# Computed Fermi velocity, minimum optical phonon frequency, maximum zone-centre phonon frequency without LO shift and formation energy across crystals of space group P4mm

The Fermi velocity, minimum optical phonon frequency, maximum zone-centre phonon frequency without LO shift and formation energy of 8 crystals of space group P4mm were computed in CP2K at the LDA level and are listed here.

| crystal | mean Fermi velocity (×10⁵ m/s) | min. optical phonon at Γ (cm⁻¹) | max. phonon at Γ, no LO shift (cm⁻¹) | formation energy (eV/atom) |
|---|---|---|---|---|
| AlCuO2 | 1.826 | -340 | 844.92 | -1.536 |
| CuSnO2 | 3.730 | 152 | 564.62 | -0.925 |
| GaCuO2 | 5.188 | 103 | 550.84 | -0.924 |
| CuPbO2 | 5.635 | 134 | 547.04 | -0.903 |
| CuSnS2 | 6.430 | 65 | 325.48 | -0.252 |
| Ti2InAg | 2.594 | 121 | 270.05 | -0.086 |
| In2BiSb | 6.596 | 44 | 138.72 | 0.002 |
| In2SbAs | 5.739 | 41 | 167.06 | 0.019 |

As the formation energy increases, the maximum zone-centre phonon frequency without LO shift mostly decreases. The tendency fails for In2SbAs and In2BiSb. Although In2SbAs has the higher formation energy, 0.019 eV/atom against 0.002 eV/atom, its maximum zone-centre phonon frequency without LO shift of 167.06 cm⁻¹ is higher than the 138.72 cm⁻¹ of In2BiSb. In2SbAs has the highest formation energy, 0.019 eV/atom, while AlCuO2 has the lowest, -1.536 eV/atom. The 4 crystals that contain oxygen have a mean formation energy of -1.072 eV/atom, the others one of -0.079 eV/atom. The table reports imaginary phonon frequencies as negative numbers. Where one appears, the structure is not stable in this form.